Calculated maximum atomic spin moments of crystals of space group R-3c

For 7 crystals of space group R-3c, the table gives the maximum atomic spin moments as PBE calculations in Quantum ESPRESSO 7.5 yield them. The structures we use had previously been relaxed with a different method, PBEsol. The formula alone determines the mean atomic mass, so this column is not a calculated result. These calculations leave open whether every crystal listed here can be made. Some exist only on paper.

| crystal | max. spin moment of an atom (μB) | mean atomic mass (u) |
|---|---|---|
| FeCO3 | 3.396 | 23.2 |
| Sr3LiRuO6 | 1.477 | 42.4 |
| Ba3LiRuO6 | 1.472 | 56.0 |
| FeSe3C | 1.460 | 61.0 |
| Fe2O3 | 0.863 | 31.9 |
| Sr3LiIrO6 | 0.821 | 50.7 |
| V2O3 | 0.820 | 30.0 |

Of all entries, FeCO3 shows the largest maximum atomic spin moment (3.396 μB), while V2O3 shows the smallest (0.820 μB). The maximum atomic spin moment and the mean atomic mass show no clear relation in this table. For Sr3LiIrO6 the maximum atomic spin moment is 0.821 μB and for V2O3 it is 0.820 μB, almost the same, but the mean atomic mass reaches 50.7 u and 30.0 u respectively. A mean maximum atomic spin moment of 1.906 μB characterizes the 3 crystals that contain iron, while the remaining crystals average 1.147 μB.